Selected crystals of three elements and their calculated formation energy and maximum atomic spin moment

The following table presents the formation energy and maximum atomic spin moment of 16 crystals of three elements, as calculated with PBE using Quantum ESPRESSO 7.5.

| crystal | formation energy (eV/atom) | max. spin moment of an atom (μB) |
|---|---|---|
| Al2FeF9 (P-3m1) | -3.143 | 4.0 |
| ScFeO3 (R3c) | -2.315 | 3.7 |
| Mn3Ni4Pd (Cmmm) | -0.071 | 3.5 |
| Fe2Ni3Ag3 (P4mm) | 0.214 | 3.0 |
| Fe2Co3Ag3 (P4mm) | 0.236 | 3.0 |
| AlFe2Co3 (P-3m1) | -0.244 | 2.8 |
| SrCrO2 (P4/mmm) | -2.171 | 2.5 |
| CrAgO2 (R-3m) | -1.331 | 2.4 |
| TiFeSb4 (I422) | -0.120 | 2.4 |
| CdCo2O3 (Cm) | -0.687 | 2.4 |
| LaMnSi2 (Cmcm) | -0.610 | 1.9 |
| MnFeNi (Cm) | 0.046 | 1.9 |
| Co2Cu2N (P4/mmm) | 0.400 | 1.6 |
| Li3VF6 (R-3) | -2.915 | 1.5 |
| Nb2CoRu (P4/mmm) | -0.121 | 1.4 |
| Rb4MoS4 (P-43m) | -0.879 | 1.1 |

In the present set, the formation energy offers no clear indication of the maximum atomic spin moment. A comparison of averages gives a mean maximum atomic spin moment of 3.0 μB for the 7 crystals that contain iron, against 2.0 μB for all other entries. Of all the entries, Al2FeF9 shows the largest maximum atomic spin moment (4.0 μB), while Rb4MoS4 shows the smallest maximum atomic spin moment (1.1 μB).